### A table of mean nearest-neighbour distance and density for crystals of space group C2/m

What this table holds is the mean nearest-neighbour distance and density of 13 crystals of space group C2/m. None of it is measured: every value comes from PET-OMat-S calculations run in UPET.

| crystal | mean nearest-neighbour distance (Å) | density (g/cm³) |
|---|---|---|
| W2Mo3 | 2.74 | 13.65 |
| MnIr | 2.63 | 15.20 |
| Ta3S4 | 2.48 | 9.08 |
| RuSe4 | 2.46 | 6.45 |
| CoCu | 2.45 | 8.96 |
| Co3Se4 | 2.38 | 7.24 |
| Ti6C5N | 2.16 | 4.96 |
| ZrHfTi4N6 | 2.14 | 7.20 |
| Li2FeCoO4 | 1.99 | 4.55 |
| TiNbV2O8 | 1.98 | 4.63 |
| LiCo3O6 | 1.91 | 4.59 |
| ScGaO3 | 1.91 | 4.43 |
| SiGe3O8 | 1.84 | 5.56 |

W2Mo3 comes out with the largest mean nearest-neighbour distance in the table, 2.74 Å, while SiGe3O8 has the smallest, 1.84 Å. There is a tendency here: where the density is higher, the mean nearest-neighbour distance is usually larger too. An exception is SiGe3O8: its density is higher than that of Li2FeCoO4 (5.56 g/cm³ against 4.55 g/cm³), yet its mean nearest-neighbour distance is smaller (1.84 Å against 1.99 Å).